I used FLEUR MaX-R8.1 with LDA (VWN) to calculate the minimum direct gaps of the 13 crystals of space group P3m1 that contain sulfur in this table. Structure relaxation was done earlier, with PBEsol. Mean atomic mass is taken from the formula and is not an output of the runs.

\begin{tabular}{lrr}
\hline
crystal & mean atomic mass (u) & minimum direct gap (eV) \\
\hline
Al2CS & 24.5 & 2.2 \\
MgZn3S4 & 43.6 & 2.1 \\
MgZn5S6 & 45.3 & 2.1 \\
Mg3CdTeS3 & 51.1 & 0.8 \\
Zn6SeS5 & 52.6 & 1.5 \\
MgZn2Cd3S6 & 57.1 & 1.2 \\
Mg2HgS3 & 57.6 & 1.0 \\
CaZn2Cd3S6 & 58.4 & 1.3 \\
Zn3Se2S & 64.4 & 1.2 \\
CdSnS2 & 73.8 & 1.2 \\
Cd3Se2S & 87.9 & 0.4 \\
Cd6Se5S & 91.8 & 0.4 \\
HgPtS2 & 114.9 & 1.0 \\
\hline
\end{tabular}

On the whole, the minimum direct gap is smaller where the mean atomic mass is higher. I note CaZn2Cd3S6 against Mg3CdTeS3 as an exception: the mean atomic mass is 58.4 u vs. 51.1 u, so the mean atomic mass of CaZn2Cd3S6 is higher, while its minimum direct gap, 1.3 eV, is larger than the 0.8 eV I get for Mg3CdTeS3. Among the entries, 6 crystals contain cadmium. Their mean minimum direct gap is 0.9 eV, while the others average 1.6 eV. Some of these crystals exist only on paper, and calculations of this kind cannot show which of them can be made.